## Calculated values of defect formation energy and maximum shift of a host atom for point defects in crystals that contain thallium

Using UPET, PET-MAD-S 1.6 calculations were carried out for 10 point defects in crystals that contain thallium. The table holds their calculated defect formation energy and maximum shift of a host atom.

```
crystal   crystal structure                                                      defect  defect formation energy (eV)  max. shift of a host atom (Å)
GaTlSeS                   –                   S-on-Se antisite, sheet, cell of 36 atoms                         −0.12                           0.02
TlPd5As              P4/mmm                                Tl vacancy, cell of 27 atoms                          2.46                           0.06
TlBi2                P6/mmm                         Bi-on-Tl antisite, cell of 36 atoms                          0.64                           0.08
YTlS2                  R-3m                          Y-on-Tl antisite, cell of 28 atoms                         −1.09                           0.25
Cr2Tl                I4/mmm                                Tl vacancy, cell of 26 atoms                         −0.17                           0.28
TlAuP2                  R3m  Au-on-P antisite (next to 1 Au and 3 Tl), cell of 28 atoms                         −0.28                           0.49
MgTl              CsCl type                           Tl interstitial, cell of 33 atoms                          1.76                           0.90
InTlTe2              I4/mcm                           Te interstitial, cell of 33 atoms                          1.48                           0.96
TlBiSe2                R-3m                           Bi interstitial, cell of 29 atoms                          2.04                           1.48
Tl3AsSe3                R3m                                As vacancy, cell of 27 atoms                          1.37                           2.18
```

No clear relation between the maximum shift of a host atom and the defect formation energy appeared in this table. The mean maximum shift of a host atom was 1.23 Å for the 3 crystals that contain selenium and 0.43 Å for all other entries. Defect energies were given for neutral defects, with atoms exchanged against the pure elements.